We consider 12 crystals of three elements. Their formation energy, mean nearest-neighbour distance and minimum direct gap were calculated at the PBE level with CP2K and are listed in the table. Only the mean atomic mass is not a computed quantity here, as it is determined by the formula.

| crystal | structure | mean atomic mass (u) | formation energy (eV/atom) | mean nearest-neighbour distance (Å) | minimum direct gap (eV) |
|---|---|---|---|---|---|
| YInO3 | P3m1 | 50 | −2.42 | 2.235 | 1.75 |
| ScInO3 | R3m | 42 | −2.46 | 2.105 | 2.08 |
| Si5Ge6Sn | C2 | 58 | 0.07 | 2.447 | 0.60 |
| Y3Ge6N11 | P4bm | 43 | −0.49 | 1.922 | 2.76 |
| Si4GeC5 | I-4 | 25 | −0.13 | 1.903 | 2.31 |
| Al4As3P | R3m | 45 | −0.54 | 2.446 | 1.90 |
| ZrPbSe3 | P4mm | 107 | −0.86 | 2.662 | 1.18 |
| Lu2Hf2O7 | Fd-3m | 74 | −3.55 | 2.109 | 3.09 |
| LaAlO3 | P-6m2 | 43 | −2.58 | 2.114 | 1.89 |
| Ga3AsP2 | I-4m2 | 58 | −0.41 | 2.412 | 0.93 |
| CsAgO | I4/mmm | 86 | −0.75 | 2.410 | 1.44 |
| YVO4 | I4_1/amd | 34 | −3.03 | 1.822 | 2.83 |

The largest mean nearest-neighbour distance in the table belongs to ZrPbSe3 (2.662 Å), and the smallest to YVO4 (1.822 Å). As a rule, though not without exceptions, the crystals with the larger mean nearest-neighbour distances show the smaller minimum direct gaps.

An example that departs from the trend is Lu2Hf2O7. Its mean nearest-neighbour distance of 2.109 Å lies above the 1.903 Å of Si4GeC5, yet its minimum direct gap is larger: 3.09 eV against 2.31 eV. One more departure from the trend concerns Al4As3P and YInO3, where the crystal with the larger mean nearest-neighbour distance, Al4As3P at 2.446 Å against 2.235 Å, does not have the expected minimum direct gap: its value of 1.90 eV is larger than the 1.75 eV found for YInO3. With almost equal mean nearest-neighbour distances (2.447 Å for Si5Ge6Sn, 2.446 Å for Al4As3P), the two crystals still differ distinctly in minimum direct gap: 0.60 eV against 1.90 eV.